## How crystals that contain indium compare in density, mean nearest-neighbour distance and formation energy

For 15 crystals that contain indium, we calculated the density, mean nearest-neighbour distance and formation energy. The calculations used MACE-MPA-0 and were carried out in MACE 0.3.16. Unlike the other columns, the mean atomic mass is not a calculated value. It is read off the formula.

<table>
<tr><th>crystal</th><th>density (g/cm³)</th><th>mean nearest-neighbour distance (Å)</th><th>mean atomic mass (u)</th><th>formation energy (eV/atom)</th></tr>
<tr><td>In5Sn (C2)</td><td>6.990</td><td>3.34</td><td>115</td><td>0.012</td></tr>
<tr><td>In3Pd2 (P-3m1)</td><td>8.969</td><td>2.76</td><td>111</td><td>−0.476</td></tr>
<tr><td>In2SbP (P-4m2)</td><td>5.090</td><td>2.68</td><td>96</td><td>−0.139</td></tr>
<tr><td>InSbSe4 (Cmmm)</td><td>5.332</td><td>2.72</td><td>92</td><td>−0.073</td></tr>
<tr><td>Al2GaIn3As6 (P-4m2)</td><td>4.797</td><td>2.54</td><td>76</td><td>−0.323</td></tr>
<tr><td>In2Ni3Cu3 (R-3m)</td><td>9.021</td><td>2.58</td><td>75</td><td>−0.008</td></tr>
<tr><td>AlIn3SbP3 (Pmm2)</td><td>4.483</td><td>2.52</td><td>73</td><td>−0.247</td></tr>
<tr><td>InBSbP (Pmm2)</td><td>5.417</td><td>2.23</td><td>70</td><td>0.098</td></tr>
<tr><td>In2S3 (Ia-3)</td><td>4.610</td><td>2.61</td><td>65</td><td>−0.506</td></tr>
<tr><td>ZrIn2SnO6 (R32)</td><td>6.440</td><td>2.11</td><td>54</td><td>−1.879</td></tr>
<tr><td>Sc2GaInN4 (P4/mmm)</td><td>5.939</td><td>2.15</td><td>41</td><td>−0.865</td></tr>
<tr><td>InBN2 (R3m)</td><td>5.981</td><td>1.71</td><td>38</td><td>0.138</td></tr>
<tr><td>Sc2AlInN4 (P3m1)</td><td>4.312</td><td>2.03</td><td>36</td><td>−1.121</td></tr>
<tr><td>ScAlGaInO6 (R3)</td><td>5.442</td><td>1.96</td><td>35</td><td>−2.593</td></tr>
<tr><td>Al5In2BN8 (P3m1)</td><td>4.460</td><td>1.86</td><td>30</td><td>−0.832</td></tr>
</table>

The mean atomic mass and the mean nearest-neighbour distance mostly move together. A higher mean atomic mass usually comes with a larger mean nearest-neighbour distance. Al2GaIn3As6 and In2S3 break the pattern. The mean atomic mass of Al2GaIn3As6, 76 u, is higher than the 65 u of In2S3. Even so, its mean nearest-neighbour distance is smaller: 2.54 Å against 2.61 Å. InBN2 and ScAlGaInO6 also go against the trend. InBN2 has the higher mean atomic mass, at 38 u against 35 u. Yet its mean nearest-neighbour distance of 1.71 Å is smaller than the 1.96 Å of ScAlGaInO6. Of all the crystals here, In5Sn has the largest mean nearest-neighbour distance, at 3.34 Å. InBN2 has the smallest, at 1.71 Å.